For 11 crystals of the CsCl type, the lattice parameter a and density were calculated with PBEsol+D3(BJ) using GPAW, and the results are collected below. The mean atomic mass is not a calculated result but follows from the chemical formula.

| crystal | mean atomic mass (u) | a (Å) | density (g/cm³) |
|---|---|---|---|
| AlNi | 42.84 | 2.838 | 6.2 |
| AlCu | 45.26 | 2.924 | 6.0 |
| TiNi | 53.28 | 2.937 | 7.0 |
| AlRh | 64.95 | 2.951 | 8.4 |
| AlRu | 64.03 | 2.953 | 8.3 |
| AlIr | 109.60 | 2.964 | 14.0 |
| NbRu | 96.99 | 3.107 | 10.7 |
| InRh | 108.86 | 3.161 | 11.4 |
| InPd | 110.62 | 3.207 | 11.1 |
| PbTe | 167.40 | 3.826 | 9.9 |
| TlI | 165.64 | 4.047 | 8.3 |

A larger lattice parameter a mostly goes with a higher mean atomic mass, though not in every case. Exceptions exist. One is AlRu, whose lattice parameter a of 2.953 Å is larger than the 2.951 Å of AlRh, while its mean atomic mass of 64.03 u is lower than the 64.95 u of AlRh. TiNi and AlIr have nearly the same lattice parameter a, 2.937 Å and 2.964 Å, but their mean atomic mass differs clearly, 53.28 u against 109.60 u. The largest lattice parameter a in the table belongs to TlI (4.047 Å), the smallest lattice parameter a to AlNi (2.838 Å). The mean lattice parameter a is 2.926 Å among the 5 crystals that contain aluminium and 3.381 Å among the rest.